Results for films with (10-10) faces: surface energy, mean nearest-neighbour distance and work function

We calculated the surface energy, mean nearest-neighbour distance and work function of 9 films with (10-10) faces with PBEsol, using the unnamed plane-wave code, and the results are given below.

| crystal | crystal structure | film | surface energy (J/m²) | mean nearest-neighbour distance (Å) | work function (eV) |
|---|---|---|---|---|---|
| VMoN2(10-10) | P-3m1 | 4.8 Å | 2.3 | 2.0109 | 4.7 |
| Zn2Ag(10-10) | P6_3/mmc | 13.1 Å | 1.1 | 2.5726 | 4.4 |
| AlAgO2(10-10) | R-3m | 6.7 Å | 2.5 | 1.9033 | 5.4 |
| HfCr2(10-10) | P6_3/mmc | 4.3 Å | 2.9 | 2.3963 | 3.6 |
| TiPdGe(10-10) | P-62m | 13.2 Å | 1.8 | 2.5336 | 4.4 |
| CaGa2(10-10) | P6_3/mmc | 3.8 Å | 1.1 | 2.6491 | 3.4 |
| Pd2Ge(10-10) | P-62m | 5.8 Å | 1.6 | 2.4867 | 4.8 |
| Cr2GaC(10-10) | P6_3/mmc | 9.8 Å | 2.9 | 2.0924 | 4.0 |
| Ta2N(10-10) | P-31m | 9.1 Å | 3.2 | 2.0909 | 4.1 |

On the whole, the mean nearest-neighbour distance fell as the surface energy rose, though not in every case. This did not hold for HfCr2(10-10) and VMoN2(10-10). HfCr2(10-10) had a higher surface energy (2.9 J/m², against 2.3 J/m² for VMoN2(10-10)), and yet its mean nearest-neighbour distance was larger: 2.3963 Å against 2.0109 Å. Of all entries, the mean nearest-neighbour distance was largest for CaGa2(10-10) (2.6491 Å) and smallest for AlAgO2(10-10) (1.9033 Å).